### A comparison of volume per atom and density for crystals of space group P6_3mc that contain sulfur

Using SevenNet-l3i5 in SevenNet 0.13.0, the volume per atom and density were calculated for 7 crystals of space group P6_3mc that contain sulfur, and these values make up the table below. The column for mean atomic mass follows from the formula alone and is therefore not a calculated result.

```
crystal	mean atomic mass (u)	volume per atom (Å³)	density (g/cm³)
Hg2SeS	128.05	28.973	7.3
HgS	116.33	27.097	7.1
CdS	72.23	26.221	4.6
MgCd2S3	57.55	25.181	3.8
Mg2SeS	39.91	24.992	2.7
Zn3SeS2	56.54	21.412	4.4
CuS	47.80	17.634	4.5
```

At 28.973 Å³, the volume per atom of Hg2SeS is the largest in the table, whereas CuS has the smallest volume per atom, with 17.634 Å³. In most cases, the crystals with a higher mean atomic mass are also the ones whose volume per atom is larger, so the two properties tend to rise together. One exception can be seen when comparing Zn3SeS2 with Mg2SeS. Although Zn3SeS2 has the higher mean atomic mass (56.54 u against 39.91 u), its volume per atom of 21.412 Å³ is smaller than that of Mg2SeS, which is 24.992 Å³.